Density of states near the Fermi level, formation energy, volume per atom and Fermi velocity across crystals of two elements

In this section we look at 6 crystals of two elements, whose density of states near the Fermi level, formation energy, volume per atom and Fermi velocity were calculated with rVV10 in Quantum ESPRESSO and are given in the table below.

```
crystal    structure  DOS within 0.2 eV of the Fermi level (states/eV per atom)  formation energy (eV/atom)  volume per atom (Å³)  mean Fermi velocity (×10⁵ m/s)
NbS2             R3m                                                      0.995                      -1.172                 19.97                           2.066
Ti2Cd         I4/mmm                                                      0.699                      -0.059                 18.55                           2.660
AlPt       CsCl type                                                      0.349                      -0.872                 15.12                           9.063
Al2Cu      CdI2 type                                                      0.274                      -0.099                 14.77                           9.632
GeTe     zinc blende                                                      0.231                       0.163                 38.88                           3.666
BN           WC type                                                      0.228                       1.343                  6.14                           8.372
```

The volume per atom is largest for GeTe, where it reaches 38.88 Å³, and smallest for BN, where it comes to 6.14 Å³. On the whole, crystals with a larger volume per atom tend to have a lower Fermi velocity, although the trend is not without exceptions. AlPt is one case that doesn't fit. Its volume per atom of 15.12 Å³ is larger than the 6.14 Å³ of BN. Its Fermi velocity of 9.063 ×10⁵ m/s is higher than the 8.372 ×10⁵ m/s of BN.